## Crystals that contain silicon: Young's modulus, density, volume per atom and Poisson's ratio

Values of Young's modulus, density, volume per atom and Poisson's ratio were computed with PET-OMat-S in UPET 0.3.1 for 9 crystals that contain silicon. They are listed below.

| crystal | structure | Young's modulus (GPa) | density (g/cm³) | volume per atom (Å³) | Poisson's ratio |
|---|---|---|---|---|---|
| Ni2PdRuSi8 | P4/mmm | 85.1 | 5.276 | 14.415 | 0.40 |
| Si3Ge3Sn2 | Pm | 91.0 | 4.413 | 25.376 | 0.24 |
| SiGePbC | I2_12_12_1 | 95.6 | 6.742 | 19.700 | 0.27 |
| HfVW2Si4 | Pmm2 | 170.5 | 9.605 | 15.332 | 0.34 |
| ZnSiH6 | Imma | 40.5 | 1.713 | 12.056 | 0.23 |
| Si9Ge | R3m | 143.3 | 2.610 | 20.700 | 0.22 |
| Si3C | Cmcm | 194.6 | 2.658 | 15.033 | 0.24 |
| HfNiSi | half-Heusler | 236.3 | 9.178 | 15.999 | 0.25 |
| BeAl2SiP4 | I-42m | 139.2 | 2.365 | 18.868 | 0.23 |

The density is highest for HfVW2Si4 (9.605 g/cm³) and lowest for ZnSiH6 (1.713 g/cm³). For most crystals in the table, a higher Poisson's ratio corresponds to a higher density. This does not hold for Ni2PdRuSi8 and HfNiSi: Ni2PdRuSi8 has the higher Poisson's ratio of the two, 0.40 compared with 0.25, while its density of 5.276 g/cm³ is lower than the 9.178 g/cm³ of HfNiSi.